Listed here are 8 crystals of space group R-3m together with their mean nearest-neighbour distance and effective hole mass. The values were computed with LAK in VASP 6.6.1. The mean atomic mass in the table is not a result of the calculations. It follows directly from the chemical formula.

| crystal | mean atomic mass (u) | mean nearest-neighbour distance (Å) | hole mass (mₑ) |
|---|---|---|---|
| Sr3P2O8 | 34.83 | 1.764 | 2.2 |
| Sc2InB2N5 | 29.64 | 2.091 | 0.7 |
| HfGeO4 | 52.52 | 2.113 | 1.0 |
| In3BN4 | 51.41 | 2.204 | 0.6 |
| LuSiO | 73.02 | 2.277 | 0.7 |
| Y2Sc2InN5 | 45.26 | 2.349 | 0.5 |
| K4CdAs2 | 59.81 | 3.014 | 2.0 |
| CsLuSe2 | 116.46 | 3.057 | 0.5 |

Among these crystals the mean nearest-neighbour distance is largest for CsLuSe2 (3.057 Å) and smallest for Sr3P2O8 (1.764 Å). In general, the mean nearest-neighbour distance is larger where the mean atomic mass is higher. An exception is found in HfGeO4 and Y2Sc2InN5: the mean atomic mass of HfGeO4 is higher (52.52 u against 45.26 u), but its mean nearest-neighbour distance of 2.113 Å is smaller than the 2.349 Å of Y2Sc2InN5.